# Band gaps of crystals that contain strontium

For 8 crystals that contain strontium, the band gaps given below were obtained from r2SCAN calculations performed with VASP 6.6.1. All structures used here were relaxed beforehand with PBE. The mean atomic mass is not a calculated quantity but follows directly from the chemical formula.

```
crystal             band gap (eV)  mean atomic mass (u)
Sr2PbO3 (Immm)              0.000                 71.74
SrCaTa2O6 (I-42m)           0.000                 58.56
SrLaBi (I4/mmm)             0.000                145.17
SrCd2Sb2 (P-3m1)            0.264                111.19
Sr2TaInO6 (P4/mmm)          1.135                 56.70
SrTiO3 (R3m)                2.525                 36.70
Ba2SrHf3O9 (Cmmm)           4.168                 69.45
SrMgF4 (Pmn2_1)             6.884                 31.32
```

In general, a higher mean atomic mass is accompanied by a smaller band gap. One departure from the trend involves SrCd2Sb2 and SrCaTa2O6: SrCd2Sb2 has the higher mean atomic mass of the two (111.19 u versus 58.56 u) but the larger band gap (0.264 eV versus 0.000 eV).